The table below lists the elastic constant C13, elastic constant C12 and maximum zone-centre phonon frequency without LO shift of 10 crystals that contain zirconium, calculated with r2SCAN in the unnamed plane-wave code.

| crystal | C13 (GPa) | C12 (GPa) | max. phonon at Γ, no LO shift (cm⁻¹) |
|---|---|---|---|
| Zr4Al2CN (P-3m1) | 88 | 62.06 | 571 |
| Zr3HfAl2C2 (P3m1) | 66 | 64.74 | 577 |
| Zr2HfC (P6_3/mmc) | 59 | 81.72 | 534 |
| ZrZnAgC2 (I-4m2) | 59 | 108.39 | 625 |
| Zr2HfTiN4 (P4/mmm) | 114 | 113.93 | 546 |
| Zr3HfN4 (I4/mmm) | 118 | 117.58 | 501 |
| Zr2HfCN2 (P-3m1) | 146 | 128.51 | 596 |
| ZrNbC2 (P-3m1) | 150 | 129.23 | 627 |
| ZrHfTi2N4 (P4mm) | 116 | 202.69 | 632 |
| Zr2HfN3 (I4/mmm) | 119 | 217.11 | 509 |

The elastic constant C12 is highest for Zr2HfN3 and lowest for Zr4Al2CN, at 217.11 GPa and 62.06 GPa respectively. As a rule, though not without exception, a crystal with a higher elastic constant C13 also has a higher elastic constant C12.

The trend does not hold for every pair. Zr4Al2CN has the higher elastic constant C13 (88 GPa against 59 GPa), yet its elastic constant C12 is lower than that of ZrZnAgC2 (62.06 GPa against 108.39 GPa). Averaged over the 6 crystals that contain carbon, the elastic constant C12 is 95.77 GPa, compared with 162.83 GPa for the remaining crystals.

These results say nothing about whether each crystal can be made, and some of the crystals are known only from calculations.